**Density of states near the Fermi level, formation energy and mean nearest-neighbour distance across crystals that contain molybdenum, computed values**

For 14 crystals that contain molybdenum we computed the density of states near the Fermi level, formation energy and mean nearest-neighbour distance with r2SCAN in the unnamed plane-wave code, and the results are collected in the table. Unlike the other columns, the mean atomic mass needs no calculation. It follows from the formula.

```
crystal             mean atomic mass (u)  DOS within 0.2 eV of the Fermi level (states/eV per atom)  formation energy (eV/atom)  mean nearest-neighbour distance (Å)
ZrMo3N4 (P-3m1)                    54.39                                                       0.37                       -0.71                               2.1841
Nb4MoCN4 (P3m1)                    53.56                                                       0.23                       -0.97                               2.2019
HfNbMoC (P-6m2)                    94.84                                                       0.74                       -0.23                               2.3798
ZrTaMo2Si4 (Pmm2)                  72.05                                                       0.53                       -0.20                               2.5404
RhIrMo6 (Pm-3)                    108.85                                                       1.19                       -0.04                               2.5533
NbPtMo2 (P4_2/mmc)                119.97                                                       1.15                       -0.21                               2.5923
V3Mo2 (R-3m)                       68.95                                                       0.81                       -0.12                               2.5953
Ag2Mo3 (C2/m)                     100.72                                                       0.59                        0.51                               2.6235
AgMo3 (P2/m)                       98.93                                                       0.73                        0.40                               2.6566
Al2PtMo (P4/mmm)                   86.25                                                       0.70                       -0.61                               2.6789
WMo3 (P4/mmm)                     117.92                                                       0.48                       -0.01                               2.7309
TaW2Mo (P4/mmm)                   161.15                                                       0.35                       -0.08                               2.7643
PtWMo2 (P4/mmm)                   142.71                                                       0.75                       -0.05                               2.7812
W3Mo (Cu3Au type)                 161.87                                                       1.21                        0.55                               2.8352
```

The mean nearest-neighbour distance spans the range from 2.1841 Å for ZrMo3N4 to 2.8352 Å for W3Mo. A larger mean nearest-neighbour distance is usually found in the crystals with a higher mean atomic mass, although not in every case. Compare RhIrMo6 with Al2PtMo. Although RhIrMo6 has a higher mean atomic mass (108.85 u versus 86.25 u), its mean nearest-neighbour distance is smaller (2.5533 Å versus 2.6789 Å).